The table lists the minimum direct gap and ionisation energy of 7 films with (11-20) faces, calculated with rSCAN in GPAW. These calculations start from structures relaxed with PBE.

```
crystal          crystal structure    film  minimum direct gap (eV)  ionisation energy (eV)
AlBN2(11-20)                   R3m   8.6 Å                    3.015                   5.309
CaGa2Sb2(11-20)               R-3m   4.4 Å                    1.221                   4.503
AlP(11-20)                wurtzite  11.7 Å                    2.195                   6.095
Cd2TeS(11-20)                  R3m   6.7 Å                    1.805                   5.841
InBP2(11-20)                   R3m   7.4 Å                    0.958                   5.218
ZnCdSe2(11-20)                 R3m   6.3 Å                    1.997                   6.009
SnGeSiC(11-20)                 R3m   7.5 Å                    0.426                   4.728
```

There is a tendency for the minimum direct gap to be larger when the ionisation energy is higher. ZnCdSe2(11-20) and AlBN2(11-20) go against this tendency. ZnCdSe2(11-20) has the higher ionisation energy (6.009 eV against 5.309 eV), yet its minimum direct gap is smaller: 1.997 eV against 3.015 eV.